**The shear modulus, volume per atom and transverse speed of sound of crystals of four elements**

What follows is a table of 12 crystals of four elements, each given with its shear modulus, volume per atom and transverse speed of sound. None of these figures was measured: they come from calculations with PET-OMat-S, carried out in UPET 0.3.1.

```
crystal              shear modulus (GPa)  volume per atom (Å³)  transverse speed of sound (km/s)
ZrTi2NbB8 (Cmmm)                   227.2                  9.21                               6.4
Si3Ge4SnC8 (Fmm2)                  144.2                 11.98                               5.3
ScAl2InN4 (R3m)                    126.4                 10.34                               4.8
HfTaNb2N4 (C2/m)                   111.6                 11.21                               3.2
Mn8Co4Si3Ge (P-43m)                108.0                 11.33                               3.8
Hf2SiPbO8 (Imm2)                    75.6                 11.93                               3.0
Pt2Ir2Si3Ge (Pm)                    75.4                 15.28                               2.4
WMoP2O10 (P4mm)                     69.4                 12.09                               3.8
HfTaSi3Ge (Cm)                      66.5                 16.13                               2.7
ZnFeNiAu (Pmm2)                     40.7                 13.79                               1.9
Mg2Cd2Te3S (Pmm2)                   13.9                 32.37                               1.8
RbNdMgHg (F-43m)                     9.5                 33.43                               1.3
```

Broadly speaking, transverse speed of sound and shear modulus increase together in this table. The trend fails for WMoP2O10 against Hf2SiPbO8: WMoP2O10 leads in transverse speed of sound (3.8 km/s against 3.0 km/s), but its shear modulus is lower (69.4 GPa against 75.6 GPa).